### Calculated distance to the site's neighbours and change in volume per atom of point defects in crystals that contain oxygen

We calculated the distance to the site's neighbours and change in volume per atom of 9 point defects in crystals that contain oxygen with r2SCAN+rVV10 in the unnamed plane-wave code and give the results in the table.

| crystal | crystal structure | defect | mean distance to neighbours (Å) | change in volume (%) |
|---|---|---|---|---|
| Si2N2O | Cmc2_1 | 6.25% Ru | 1.907 | 1.7 |
| Ba3MoO6 | C2/m | Sr-doped, cell of 40 atoms | 2.456 | -1.7 |
| InGaZnO4 | R3m | Co-doped, cell of 28 atoms | 1.977 | -3.5 |
| MgCu2O3 | Pmmn | 8.33% F | 2.145 | 1.9 |
| Ba3HfTi2O9 | Pmm2 | K-doped, cell of 30 atoms | 2.909 | -0.2 |
| SrTiO3 | cubic perovskite | Sn-doped, cell of 40 atoms | 2.010 | 1.5 |
| InCuO2 | R-3m | Sn-doped, cell of 28 atoms | 2.103 | 0.9 |
| PbO2 | Pa-3 | S-doped, cell of 48 atoms | 2.535 | 1.6 |
| Ta2O5 | Pmmn | 25% Pt | 1.960 | -1.1 |

No crystal here has a change in volume per atom above that of MgCu2O3 with 8.33% F, which is 1.9 %, and none has one below that of Co-doped InGaZnO4, which is -3.5 %. There is no clear connection here between the distance to the site's neighbours and the change in volume per atom. Co-doped InGaZnO4 and Ta2O5 with 25% Pt have nearly the same distance to the site's neighbours, 1.977 Å and 1.960 Å, yet their changes in volume per atom clearly differ: -3.5 % and -1.1 %.